## Change in volume per atom and distance to the site's neighbours computed for point defects in crystals that contain potassium

This table contains calculated values of change in volume per atom and distance to the site's neighbours for 14 point defects in crystals that contain potassium. The calculations used MACE-MPA-0 and were carried out in MACE.

\begin{tabular}{lrrrr}
\hline
crystal & crystal structure & defect & change in volume (\%) & mean distance to neighbours (Å) \\
\hline
KNa2BN2 & I4/mmm & Zn-doped, cell of 30 atoms & -2.44 & 2.1506 \\
KBa2AsBr2 & P-6m2 & Lu-doped, cell of 24 atoms & -2.13 & 3.4121 \\
KMnF3 & cubic perovskite & 14.3\% Cu & -1.75 & 2.1442 \\
K2MoO4 & spinel & 25\% V & -1.02 & 1.7562 \\
KLiTa2O6 & R3 & W-doped, cell of 40 atoms & -0.56 & 2.0077 \\
KSbSe2 & P2/c & Br-doped, cell of 32 atoms & -0.31 & 2.8996 \\
K2GeAs2 & Ibam & 12.5\% Se & -0.15 & 2.6375 \\
K2Mg2SbAs & C2/c & Se-doped, cell of 24 atoms & 0.00 & 2.8081 \\
KPd2O3 & R-3m & Ba-doped, cell of 48 atoms & 0.20 & 2.7181 \\
K2SiPbTe4 & C2/m & 16.7\% Al & 0.27 & 2.8729 \\
KBa2Nb3O9 & P-3m1 & 16.7\% W & 0.83 & 2.1378 \\
KZn2BBr2O3 & R32 & S-doped, cell of 36 atoms & 1.51 & 1.8656 \\
K2MgZnF6 & Fm-3m & Cs-doped, cell of 30 atoms & 2.11 & 2.9686 \\
K2TaSbO6 & P4/mmm & 16.7\% N & 2.26 & 2.0354 \\
\hline
\end{tabular}

The largest value of change in volume per atom is found for K2TaSbO6 with 16.7% N, the smallest for Zn-doped KNa2BN2. The two values are 2.26 % and −2.44 %. Change in volume per atom and distance to the site's neighbours do not follow each other in any evident way here.